**Calculated density and mean nearest-neighbour distance for crystals that contain silver**

This table covers 10 crystals that contain silver. Its columns give the density and mean nearest-neighbour distance. The numbers come from r2SCAN calculations run in VASP. The average atomic mass is given for reference. It follows from the formula of each crystal. A calculation does not prove that a crystal can be made. Some of these crystals exist only on paper.

```
crystal	mean atomic mass (u)	density (g/cm³)	mean nearest-neighbour distance (Å)
ZnAg3 (Cu3Au type)	97.2	9.775	2.8587
AgPt (P4/mmm)	151.5	15.515	2.7659
NbAg (P4/mmm)	100.4	9.645	2.7595
InCuAgSn (Pmn2_1)	101.2	8.202	2.7039
Ni2Cu3AgSn2 (Pmm2)	81.7	9.488	2.6341
Ag2HgSnTe2S2 (Fmm2)	106.8	6.084	2.5837
GaInCd4Ag2Se8 (Amm2)	92.6	5.558	2.5634
In2CuAgSe4 (I-4)	89.6	5.667	2.5030
GaCd2AgS4 (I-42m)	66.3	4.690	2.3867
AgH (wurtzite)	54.4	7.973	1.9435
```

Let us start with the density. AgPt has the highest density in the table, at 15.515 g/cm³. GaCd2AgS4 has the lowest, at 4.690 g/cm³. The mean nearest-neighbour distance and the density tend to move together. Where the mean nearest-neighbour distance is larger, the density is usually higher too. A few crystals may not follow this. The trend has exceptions, and GaInCd4Ag2Se8 and AgH are one example. GaInCd4Ag2Se8 has a larger mean nearest-neighbour distance than AgH (2.5634 Å versus 1.9435 Å). Still, the density of GaInCd4Ag2Se8 is lower (5.558 g/cm³ versus 7.973 g/cm³).